## Computed volume per atom and elastic constant C13 of crystals that contain oxygen

The table that follows gives calculated values of volume per atom and elastic constant C13 for 16 crystals that contain oxygen. All calculations were run in MACE with MACE-MPA-0.

```
crystal       structure  volume per atom (Å³)  C13 (GPa)
Sr4As2O          I4/mmm                27.895         26
Ca5S4O           I4/mmm                21.755         23
Ga6O               R-3m                21.234         22
Ba3GaO5          I4/mcm                18.119         47
K2Si2Pb2O7          P-3                17.428         10
BaSrZrPbO6     P4_2/mmc                15.585         69
Rb2TaNbO6        P4/mmm                13.655         81
LuY2ScO6           P3m1                12.956        101
HfGe2SnO8         I-4m2                11.865        134
MgScGa3CdO8         R3m                11.749         94
Sc2Ga3In3O12         R3                11.668         98
Hf3NbO8           I-42m                11.208        105
Mg5Hg2O7           R-3m                11.065         77
ZrNbO4             R-3m                10.995        232
Mg4SnO5            R-3m                10.910         67
Ta3NbO8          P4/mmm                10.552        202
```

- Crystals with a higher elastic constant C13 tend to have a smaller volume per atom.
- The tendency is not without exceptions. Thus LuY2ScO6 has a higher elastic constant C13 than Mg4SnO5 (101 GPa against 67 GPa), yet its volume per atom is larger: 12.956 Å³ compared with 10.910 Å³.
- Of the crystals listed, Sr4As2O has the largest volume per atom, at 27.895 Å³, and Ta3NbO8 the smallest, at 10.552 Å³.
- A mean volume per atom of 11.241 Å³ holds for the 3 crystals that contain magnesium, and one of 15.763 Å³ for all other entries.